Calculated density of states near the Fermi level and work function for films with (110) faces

We calculated the density of states near the Fermi level and work function of 9 films with (110) faces with r2SCAN+D3(BJ), using GPAW 26.7.0. The table collects the results. Before these calculations, the structures had been relaxed with PBEsol.

\begin{tabular}{lrrrr}
\hline
crystal & crystal structure & film & DOS within 0.2 eV of the Fermi level (states/eV per atom) & work function (eV) \\
\hline
LiPb(110) & CsCl type & 7.4 Å & 0.306 & 3.98 \\
AlGaAu(110) & half-Heusler & 6.4 Å & 0.362 & 4.62 \\
Li3Cd(110) & Fm-3m & 13.9 Å & 0.441 & 3.27 \\
LiMgSn(110) & half-Heusler & 9.0 Å & 0.554 & 3.92 \\
LuAuSn(110) & half-Heusler & 7.0 Å & 0.890 & 4.24 \\
CsCd2(110) & – & 8 Å, Cd at the surface & 0.959 & 2.91 \\
CsRb2(110) & – & 8 Å, Rb at the surface & 1.057 & 2.22 \\
Cs(110) & – & 8 Å, Cs at the surface & 1.092 & 1.99 \\
CsBa2(110) & – & 8 Å, Ba at the surface & 1.769 & 2.42 \\
\hline
\end{tabular}

Crystals with a larger work function mostly have a lower density of states near the Fermi level. LuAuSn(110) and Li3Cd(110) go against this. LuAuSn(110) has the larger work function, 4.24 eV to 3.27 eV, while its density of states near the Fermi level of 0.890 states/eV per atom is higher than the 0.441 states/eV per atom of Li3Cd(110). The work function ranges from 1.99 eV for Cs(110) up to 4.62 eV for AlGaAu(110).